# Calculated density and mean nearest-neighbour distance of crystals that contain sulfur

UPET calculations with PET-OMat-S give the density and mean nearest-neighbour distance listed here for 13 crystals that contain sulfur. The mean atomic mass is not a calculated result. It follows from the formula.

| crystal | structure | density (g/cm³) | mean atomic mass (u) | mean nearest-neighbour distance (Å) |
|---|---|---|---|---|
| SnPb5Se3S3 | C2/m | 7.31 | 124.0 | 3.01 |
| Sn2Pb3Se4S | Cm | 6.99 | 120.7 | 2.95 |
| Cs3LaLu2S6 | C2/m | 5.02 | 90.0 | 2.93 |
| Cd5PbS6 | C2/m | 6.08 | 80.1 | 2.71 |
| Sr3Ru2S7 | C2/m | 4.35 | 57.5 | 2.52 |
| Cr3AlCd2S8 | R-3m | 4.01 | 47.4 | 2.44 |
| Li6InAuS4 | R-3 | 3.50 | 40.1 | 2.40 |
| MgZn3SeS3 | R3m | 3.77 | 49.4 | 2.39 |
| CaFe2S4 | I4_1/amd | 3.65 | 40.0 | 2.37 |
| BaMoS4 | I4_1/a | 3.44 | 60.3 | 2.37 |
| NiMo6S8 | R-3 | 5.54 | 59.4 | 2.36 |
| MnCrS4 | Cmmm | 3.71 | 39.2 | 2.31 |
| MgCu2SiS4 | Pmn2_1 | 3.37 | 38.5 | 2.23 |

Where the mean atomic mass is higher, the mean nearest-neighbour distance is usually larger too. An exception: NiMo6S8 has a higher mean atomic mass than Li6InAuS4 (59.4 u against 40.1 u), while its mean nearest-neighbour distance is smaller (2.36 Å against 2.40 Å). A further exception: BaMoS4 has a higher mean atomic mass than Cr3AlCd2S8, 60.3 u against 47.4 u, but its mean nearest-neighbour distance is smaller, 2.37 Å against 2.44 Å. The mean nearest-neighbour distance is largest for SnPb5Se3S3, at 3.01 Å, and smallest for MgCu2SiS4, at 2.23 Å.